This table holds calculated values, not measured ones: the density and band gap of 9 crystals of space group Pm, obtained with PBE in the unnamed code. With PBE, I expect the volumes to come out slightly too large and the densities correspondingly slightly too low.

```
crystal	density (g/cm³)	band gap (eV)
Al3TlP4	3.78	0.8
GaAl3As4	3.97	1.1
Pd3PtB2	11.39	0.0
AlTl2O4	7.08	0.0
In8H	6.71	0.0
HfO2	10.22	4.6
Al3S4I	2.67	1.2
BeSn2S3	3.57	0.7
SiC	3.06	0.0
```

As far as this table goes, the band gap does not follow the density in any recognisable way.